## Overview of the calculated effective electron mass and band gap of crystals of space group C2/m

For 6 crystals of space group C2/m, the effective electron mass and band gap were calculated with PBE using CP2K, and the results are given in the table. Prior to these calculations, the structures were relaxed with PBEsol. The mean atomic mass listed in the table is obtained from the formula alone, not from the calculations.

| crystal | mean atomic mass (u) | electron mass (mₑ) | band gap (eV) |
|---|---|---|---|
| GaIn3N4 | 58.78 | 0.09 | 0.30 |
| YInN2 | 57.94 | 0.10 | 0.58 |
| Na2MgGeO4 | 25.86 | 0.34 | 2.81 |
| K2WO4 | 46.58 | 0.59 | 4.67 |
| Sr3Nb4Pb3S16 | 68.04 | 0.92 | 1.54 |
| LiTaO3 | 47.18 | 1.28 | 4.28 |

In most cases, the band gap is larger where the effective electron mass is larger. One deviation is seen for Sr3Nb4Pb3S16 compared with Na2MgGeO4: the effective electron mass is larger for Sr3Nb4Pb3S16 (0.92 mₑ) than for Na2MgGeO4 (0.34 mₑ), whereas the band gap of Sr3Nb4Pb3S16 (1.54 eV) is smaller than that of Na2MgGeO4 (2.81 eV). When the table is divided into the 3 crystals that contain oxygen and the others, mean band gaps of 3.92 eV and 0.81 eV are found, respectively.